Crystals that contain gallium compared by bulk modulus, band gap and shear modulus

The table below lists the bulk modulus, band gap and shear modulus of 8 crystals that contain gallium, calculated with WC in SIESTA.

\begin{tabular}{lrrrr}
\hline
crystal & structure & bulk modulus (GPa) & band gap (eV) & shear modulus (GPa) \\
\hline
AlGaBi2 & P3m1 & 43.0 & 0.000 & 21.5 \\
GaInBiAs & Pmm2 & 47.3 & 0.000 & 20.3 \\
GaAgTe2 & I-42d & 52.0 & 0.237 & 15.6 \\
AlGaAg2Te4 & I-4 & 52.4 & 0.663 & 15.5 \\
GaAlSb2 & P3m1 & 52.8 & 0.151 & 29.2 \\
AlGa2 & fluorite & 59.6 & 0.000 & 3.0 \\
TiGa & P4/mmm & 123.8 & 0.000 & 72.8 \\
Y2GaN3 & I4/mmm & 161.0 & 0.596 & 106.5 \\
\hline
\end{tabular}

Sorting the crystals by bulk modulus does not bring any clear order into the band gap. GaAgTe2 and AlGaAg2Te4 have nearly the same bulk modulus (52.0 GPa and 52.4 GPa) but clearly different band gaps (0.237 eV and 0.663 eV).